### Calculated mean nearest-neighbour distance and ionisation energy of films with (110) faces that contain sulfur

In the table that follows, each of 8 films with (110) faces that contain sulfur is listed with its mean nearest-neighbour distance and ionisation energy, as calculated in the unnamed plane-wave code with r2SCAN.

```
crystal           crystal structure                    film  mean nearest-neighbour distance (Å)  ionisation energy (eV)
Th5Si5S4O16(110)                  –  13 Å, S at the surface                               1.8257                   6.200
ZnS(110)                zinc blende                   3.9 Å                               2.2435                   6.337
Li2S(110)              antifluorite                   4.0 Å                               2.3691                   5.436
Mg5Zn5Te6S4(110)                  –  11 Å, S at the surface                               2.4884                   5.579
CdS(110)                zinc blende                  18.5 Å                               2.5144                   6.252
SnSeS(110)                     Imma                  13.3 Å                               2.5820                   6.048
NaLuSeS(110)                 I4_1md                  11.9 Å                               2.6603                   5.143
Pb2SeS(110)                    P4mm                  15.3 Å                               2.8263                   4.561
```

If we order the crystals by mean nearest-neighbour distance, the ionisation energy mostly decreases along the list, so a larger mean nearest-neighbour distance tends to come with a lower ionisation energy. One exception is CdS(110) compared with Li2S(110). Its mean nearest-neighbour distance of 2.5144 Å exceeds the 2.3691 Å of Li2S(110), while its ionisation energy of 6.252 eV is higher than the 5.436 eV of Li2S(110). For the 3 crystals that contain selenium, the ionisation energy averages 5.251 eV, whereas the remaining crystals have a mean of 5.961 eV.